All the values in the table below come from calculations, not measurements: PBE in SIESTA was used to work out the work function and density of states near the Fermi level of 17 films with (010) faces. Note for beginners: the structures were not relaxed with the same method. That step was done beforehand with PBEsol.

```
crystal          crystal structure                     film  work function (eV)  DOS within 0.2 eV of the Fermi level (states/eV per atom)
Pd5PtGe3(010)                 Amm2                   11.5 Å               4.497                                                       0.29
TiIrO4(010)                   Cmmm                   12.9 Å               5.782                                                       0.47
HfTiSi2(010)                Pmc2_1                   10.2 Å               3.643                                                       0.68
NbW4(010)                     Fmmm                    9.0 Å               4.312                                                       0.70
Zr3Hf2C2N3(010)               Immm                    9.1 Å               2.342                                                       0.17
CoNiSiGe(010)               Pmc2_1                    5.8 Å               3.981                                                       0.46
W3Mo(010)                     Immm                    8.9 Å               4.458                                                       0.75
IrWO4(010)                    Cmmm                   10.0 Å               4.617                                                       0.39
NaLaZn2Ag2(010)                 Cm                    4.7 Å               3.020                                                       0.63
SrAl2Ga2(010)                 Imm2                    6.7 Å               3.539                                                       0.52
NiPtSiGe(010)               Pmc2_1                   11.8 Å               4.489                                                       0.47
Mo2C(010)                     Pbcn                    6.0 Å               3.815                                                       0.77
TiNi8Si2Ge(010)                  –  10 Å, Ti at the surface               2.789                                                       0.66
Ni3Te2(010)                 P2_1/m                    7.5 Å               4.466                                                       1.03
CoB(010)                         –   11 Å, B at the surface               4.802                                                       0.53
AlCuAg(010)                   Imm2                    6.3 Å               3.824                                                       0.31
Ca2GaAg(010)                  Amm2                    4.1 Å               1.635                                                       0.75
```

The highest density of states near the Fermi level in this table is that of Ni3Te2(010), 1.03 states/eV per atom, while the lowest is that of Zr3Hf2C2N3(010), 0.17 states/eV per atom. If you compare the density of states near the Fermi level with the work function, you will not find any clear pattern here.